Point defects in crystals that contain tellurium: maximum gap near the Fermi level, outward shift of the neighbours and defect formation energy

Below are 16 point defects in crystals that contain tellurium with their maximum gap near the Fermi level, outward shift of the neighbours and defect formation energy, all calculated with PBE+D3(BJ) using VASP.

```
crystal	crystal structure	defect	max. gap near the Fermi level (eV)	mean outward shift of neighbours (Å)	defect formation energy (eV)
SnBi2Sb2Te7	P-3m1	Bi vacancy, cell of 35 atoms	0.278	-0.08	2.020
Sb2Te2S	P1	Te-on-S antisite (site 1 of 3), cell of 30 atoms	0.208	0.07	0.294
WMoTeSe3	Imm2	Mo vacancy, cell of 23 atoms	0.204	0.01	4.936
In4TeSe2S	P3m1	Te vacancy, cell of 31 atoms	0.372	-0.35	1.442
Bi3SbTe6	R3m	Te vacancy (site 5 of 6), cell of 29 atoms	0.251	-0.15	1.944
WMoTe2S2	P3m1	Te vacancy (next to 3 W), cell of 23 atoms	0.214	-0.10	2.287
Mo2TeSe2S	P3m1	Te-on-Mo antisite (next to 3 S and 3 Se), cell of 24 atoms	0.397	0.14	5.007
ScSb3Te4Se2	Pm	Sb vacancy (site 2 of 3), cell of 29 atoms	0.343	0.08	1.819
GaIn3TeSe3	P3m1	Se vacancy (site 3 of 3), cell of 31 atoms	0.263	-0.28	2.354
Sb2As2Te3Se3	Cm	As-on-Sb antisite (site 1 of 2), cell of 30 atoms	0.291	-0.09	0.272
Mo4Te3S5	Cm	Te-on-S antisite (site 5 of 5), cell of 24 atoms	0.567	0.08	1.145
ZnPbTeSe	R3m	Se vacancy, cell of 27 atoms	0.465	-0.54	1.648
BiSbTe2Se	R3m	Te vacancy (site 2 of 4), cell of 29 atoms	0.361	-0.16	1.705
Mo2TeSeS2	P3m1	S-on-Se antisite, −3% biaxial strain in the (0001) plane, cell of 24 atoms	0.545	-0.02	-0.543
BiSb3Te4Se2	R3m	Sb vacancy (site 3 of 3), cell of 29 atoms	0.353	-0.03	2.177
Sb2TeSeS	R3m	Se-on-Sb antisite (6-fold site), cell of 35 atoms	0.291	-0.08	1.612
```

In this table, outward shift of the neighbours and maximum gap near the Fermi level show no clear relation. Of these, the Te-on-Mo antisite in Mo2TeSe2S has the largest outward shift of the neighbours (0.14 Å) and the Se vacancy in ZnPbTeSe the smallest outward shift of the neighbours (−0.54 Å). The mean outward shift of the neighbours is 0.02 Å among the 5 crystals that contain molybdenum and −0.15 Å among the rest.

Defect energies here are for neutral defects, with atoms exchanged with the pure elements.